**Crystals that contain lithium: formation energy, volume per atom and effective hole mass**

This table gives the formation energy, volume per atom and effective hole mass of 10 crystals that contain lithium as calculated with rev-vdW-DF2 in CP2K.

```
crystal      structure  formation energy (eV/atom)  volume per atom (Å³)  hole mass (mₑ)
Rb3LiI4          Pm-3m                       -1.64                 45.60           0.906
RbLi3I4          Pm-3m                       -1.43                 35.23           0.745
LiGaS2           I-42d                       -1.15                 20.24           0.585
Li2Ga2SeS3          C2                       -1.08                 21.08           0.555
LiGaSeS     I2_12_12_1                       -1.02                 21.93           0.516
LiBS2            I-42d                       -0.93                 14.68           0.489
LiInSeS     I2_12_12_1                       -0.96                 24.74           0.482
Li2Ga2Se3S          C2                       -0.96                 22.86           0.464
LiGaSe2          I-42d                       -0.90                 23.79           0.428
LiInTe2          P-4m2                       -0.59                 33.33           0.284
```

As a rule, where the effective hole mass is larger, the formation energy is lower. The tendency does not hold for LiBS2 compared with Li2Ga2Se3S. With 0.489 mₑ its effective hole mass is larger than the 0.464 mₑ of Li2Ga2Se3S, while its formation energy of -0.93 eV/atom is higher than -0.96 eV/atom. Of all crystals in the table, Rb3LiI4 has the largest effective hole mass, at 0.906 mₑ, and LiInTe2 the smallest, at 0.284 mₑ.